Table: mean nearest-neighbour distance and formation energy of crystals that contain gallium

You'll find 9 crystals that contain gallium listed below together with their mean nearest-neighbour distance and formation energy, each calculated with PBEsol using VASP 6.6.1.

\begin{tabular}{lrr}
\hline
crystal & mean nearest-neighbour distance (Å) & formation energy (eV/atom) \\
\hline
Al5Ga3 (C2/m) & 2.77 & 0.0218 \\
GaIn2As2P (Immm) & 2.67 & -0.0243 \\
GaIn4Sb2P3 (Cm) & 2.54 & -0.1278 \\
Al2GaInP4 (R3m) & 2.38 & -0.4170 \\
Ga3AsPN (Imm2) & 2.21 & -0.2197 \\
Y3AlGa2In2N8 (C222) & 2.16 & -0.7417 \\
ScAlGa2N4 (R3m) & 2.11 & -0.9236 \\
Al5Ga2InN8 (Cm) & 1.91 & -1.0763 \\
GaCuO2 (P3m1) & 1.90 & -1.0972 \\
\hline
\end{tabular}

There is a general tendency for the mean nearest-neighbour distance to be larger where the formation energy is higher. Take Ga3AsPN and Al2GaInP4, which do not fit: the formation energy of Ga3AsPN is higher (-0.2197 eV/atom, against -0.4170 eV/atom for Al2GaInP4), whilst its mean nearest-neighbour distance is smaller (2.21 Å, against 2.38 Å). Averaged over the 4 crystals that contain phosphorus, the formation energy is -0.1972 eV/atom. For the others it is -0.7634 eV/atom.